## Distance to the site's neighbours and change in volume per atom, computed for phosphorus-doped crystals

We calculated distance to the site's neighbours and change in volume per atom for 15 phosphorus-doped crystals with PBE+D3(BJ), using the unnamed code, and put the results in the table below.

| crystal | crystal structure | defect | mean distance to neighbours (Å) | change in volume (%) |
|---|---|---|---|---|
| GaSe | R3m | P-doped, +2% biaxial strain in the (0001) plane, cell of 28 atoms | 2.3516 | −2.03 |
| W3MoS8 | Pmm2 | P-doped, cell of 24 atoms | 2.4127 | −0.95 |
| MoSe2 | R3m | P-doped, −0.75% biaxial strain in the (0001) plane, cell of 36 atoms | 2.4160 | −1.99 |
| WMoSe2S2 | P3m1 | P-doped, cell of 48 atoms | 2.4206 | −0.75 |
| Ga2In2TeSe3 | Cm | P-doped, +1% biaxial strain in the (100) plane, cell of 32 atoms | 2.4428 | −1.67 |
| TaS3 | P2_1/m | P-doped, cell of 48 atoms | 2.4763 | −0.74 |
| InSe | P6_3/mmc | P-doped, cell of 32 atoms | 2.5192 | −1.00 |
| Hf2SeS3 | P3m1 | P-doped, cell of 24 atoms | 2.5351 | −1.27 |
| Zr3Se4S2 | P-3m1 | P-doped, cell of 36 atoms | 2.5488 | −1.04 |
| TiS3 | P2_1/m | P-doped, cell of 32 atoms | 2.5658 | −0.41 |
| ZrMoS4 | P-6m2 | P-doped, −1.6% biaxial strain in the (0001) plane, cell of 24 atoms | 2.5934 | −0.15 |
| SnS2 | CdI2 type | P-doped, +1.6% biaxial strain in the (0001) plane, cell of 27 atoms | 2.6059 | −3.53 |
| HfSn2SeS5 | P3m1 | P-doped, cell of 36 atoms | 2.6194 | −0.53 |
| ZrSn2SeS5 | P3m1 | P-doped, cell of 36 atoms | 2.6234 | −0.54 |
| Sb4Te3Se3 | Pm | P-doped, cell of 40 atoms | 2.9028 | −2.24 |

P-doped ZrMoS4 has the largest change in volume per atom here, −0.15 %. At the other end is P-doped SnS2, with −3.53 %. There's no obvious trend connecting change in volume per atom with distance to the site's neighbours in these data. Averaged over the 3 crystals that contain zirconium, change in volume per atom comes to −0.58 %. For all the others it's −1.43 %.